## Gap between filled and empty levels and maximum atomic spin moment in point defects in crystals that contain oxygen from calculations

For 7 point defects in crystals that contain oxygen, the gap between filled and empty levels and maximum atomic spin moment were calculated with mBJ. The calculations were done in VASP. The table shows the results. Before these calculations, all structures were relaxed with PBE.

```
crystal,crystal structure,defect,gap between filled and empty levels (eV),max. spin moment of an atom (μB)
CsAlO2,Fd-3m,"Al interstitial, cell of 33 atoms",2.0,0.1
Hf2SiSnO8,I-4m2,"B-doped, cell of 48 atoms",0.2,0.3
TiMoBi2O8,C2,"Ti-on-Bi antisite (site 2 of 2), cell of 24 atoms",0.5,0.7
Mg5Zn2O7,C2/m,20% Cu,2.1,0.8
LuScB2O6,R-3,"Ti-doped, cell of 40 atoms",0.0,0.9
Li2TaNbO6,R3,"Ta vacancy, cell of 39 atoms",0.0,0.9
MgNi2O4,I4_1/a,"Ag-doped, cell of 28 atoms",0.0,1.2
```

The maximum atomic spin moment ranges from 0.1 μB for the Al interstitial in CsAlO2 to 1.2 μB for Ag-doped MgNi2O4. Most crystals with a larger gap between filled and empty levels show a smaller maximum atomic spin moment. This does not have to hold for every pair. Comparing Mg5Zn2O7 with 20% Cu and B-doped Hf2SiSnO8 shows an exception. The gap between filled and empty levels is larger for Mg5Zn2O7 with 20% Cu (2.1 eV) than for B-doped Hf2SiSnO8 (0.2 eV). The maximum atomic spin moment, however, is larger for Mg5Zn2O7 with 20% Cu (0.8 μB) than for B-doped Hf2SiSnO8 (0.3 μB).